## Crystals that contain cadmium: band gaps

For 10 crystals that contain cadmium we ran LAK calculations in VASP 6.6.1. The table shows the resulting band gaps. Structure relaxation was done beforehand, using r2SCAN. We list the mean atomic mass for reference. It is obtained from the formula alone.

| crystal | structure | band gap (eV) | mean atomic mass (u) |
|---|---|---|---|
| Cd2AsI | P-6m2 | 0.000 | 106.7 |
| Cd3As2 | Pn-3m | 0.000 | 97.4 |
| CdAu2SiTe4 | I-42m | 0.000 | 130.6 |
| CdAs2 | I4_122 | 0.920 | 87.4 |
| Cd3HgPb2Te4Se2 | Cm | 1.257 | 135.0 |
| BeCd4Te3Se2 | Cm | 1.315 | 99.9 |
| Cd5PbSe3S3 | Cm | 1.473 | 91.9 |
| MgCd2Te2S | Imm2 | 1.694 | 89.4 |
| CdSiP2 | I-42d | 1.938 | 50.6 |
| Cs2CdSeSO6 | R-3m | 3.807 | 53.2 |

Taking only the 3 crystals that contain sulfur, the mean band gap comes to 2.325 eV. The rest of the table gives 0.776 eV. If you compare pairs of crystals, the one with the higher mean atomic mass mostly has the smaller band gap. An example that breaks the pattern: Cd3HgPb2Te4Se2 (mean atomic mass 135.0 u, band gap 1.257 eV) and Cd3As2 (mean atomic mass 97.4 u, band gap 0.000 eV). Although the mean atomic mass of Cd3HgPb2Te4Se2 is higher, its band gap is larger.